### Estimated Vickers hardness, minimum direct gap and maximum zone-centre phonon frequency without LO shift in crystals that contain gallium

For 10 crystals that contain gallium I give here the estimated Vickers hardness, minimum direct gap and maximum zone-centre phonon frequency without LO shift. The values come from my own calculations with PBE, run in the unnamed plane-wave code.

```
crystal            estimated Vickers hardness (GPa)  minimum direct gap (eV)  max. phonon at Γ, no LO shift (cm⁻¹)
GaAlN2 (Cm)                                      17                      2.8                                 690.5
GaN (zinc blende)                                15                      1.5                                 516.3
Ga3In2N5 (C2)                                    12                      0.5                                 611.4
Ga5In3N8 (P3m1)                                  11                      0.3                                 681.2
GaAlP2 (P-4m2)                                    7                      1.7                                 423.4
AlGaBAs3 (P3m1)                                   7                      0.2                                 612.7
Ga5As2P3 (R3m)                                    7                      0.9                                 362.4
AlGa2As2P (Pm)                                    7                      1.0                                 401.1
Al2Ga3As4P (R3m)                                  6                      0.7                                 421.7
GaAlAs2 (Pmn2_1)                                  6                      0.9                                 358.5
```

I see a general tendency for the estimated Vickers hardness to be higher in crystals whose maximum zone-centre phonon frequency without LO shift is higher. The estimated Vickers hardness of Ga5In3N8 is lower than that of GaN (11 GPa against 15 GPa), even though Ga5In3N8 has the higher maximum zone-centre phonon frequency without LO shift (681.2 cm⁻¹ against 516.3 cm⁻¹).